**Mean nearest-neighbour distance, minimum direct gap and effective hole mass of crystals that contain yttrium**

Below are mean nearest-neighbour distance, minimum direct gap and effective hole mass of 10 crystals that contain yttrium. All values were calculated with PBE in CP2K.

| crystal | structure | mean nearest-neighbour distance (Å) | minimum direct gap (eV) | hole mass (mₑ) |
|---|---|---|---|---|
| YTaO4 | I4_1/amd | 1.92 | 4.441 | 5.11 |
| YTaO4 | Cmmm | 2.03 | 2.764 | 2.30 |
| Y2ScTaO7 | Cmmm | 2.09 | 3.239 | 1.57 |
| YNbO4 | P-4m2 | 2.10 | 1.994 | 1.41 |
| La2YAl3O9 | Cmmm | 2.04 | 3.411 | 0.83 |
| YPS4 | I-4 | 2.18 | 1.903 | 0.79 |
| YScInN3 | I4mm | 2.28 | 0.675 | 0.37 |
| YSc2InN4 | Pmm2 | 2.28 | 0.742 | 0.37 |
| YSc2GaN4 | P2/m | 2.24 | 0.553 | 0.35 |
| YGa7P8 | P3m1 | 2.41 | 1.029 | 0.31 |

- YGa7P8 has the largest mean nearest-neighbour distance in the table, 2.41 Å, and YTaO4 (I4_1/amd) the smallest, 1.92 Å.
- The mean nearest-neighbour distance and the effective hole mass tend to move in opposite directions: a larger mean nearest-neighbour distance mostly comes with a smaller effective hole mass.
- An exception: YScInN3 has a larger mean nearest-neighbour distance than YSc2GaN4 (2.28 Å against 2.24 Å), while its effective hole mass is larger (0.37 mₑ against 0.35 mₑ).